Crystals of space group R3m: calculated band gap, effective hole mass and effective electron mass

The following table reports calculated band gap, effective hole mass and effective electron mass for 12 crystals of space group R3m, obtained with r2SCAN+D3(BJ) in VASP 6.6.1. The crystal structures used in these calculations had been relaxed beforehand with PBE+D3(BJ).

| crystal | band gap (eV) | hole mass (mₑ) | electron mass (mₑ) |
|---|---|---|---|
| Cd2PbI6 | 2.24 | 1.251 | 0.45 |
| Ga3P3H2 | 1.75 | 0.333 | 0.21 |
| GaInS2 | 1.37 | 0.356 | 0.19 |
| Hg2PbI6 | 1.33 | 0.899 | 0.50 |
| ZnSiN2 | 1.08 | 0.666 | 0.25 |
| Zn2AsI | 0.79 | 0.182 | 0.15 |
| InBiTeSe2 | 0.64 | 0.465 | 0.20 |
| In4Se3S | 0.62 | 0.180 | 0.10 |
| SnPbSbP | 0.57 | 0.269 | 0.35 |
| BiSbSe2S | 0.53 | 0.293 | 0.24 |
| InTe | 0.53 | 0.156 | 0.24 |
| BiSb3S6 | 0.45 | 0.300 | 0.22 |

Values of the band gap span the interval between 0.45 eV, found for BiSb3S6, and 2.24 eV, found for Cd2PbI6. A larger band gap is, for most of the crystals, accompanied by a larger effective hole mass. Comparing In4Se3S and BiSb3S6 shows a deviation from this behaviour, since In4Se3S combines a larger band gap (0.62 eV against 0.45 eV) with an effective hole mass that is smaller (0.180 mₑ against 0.300 mₑ).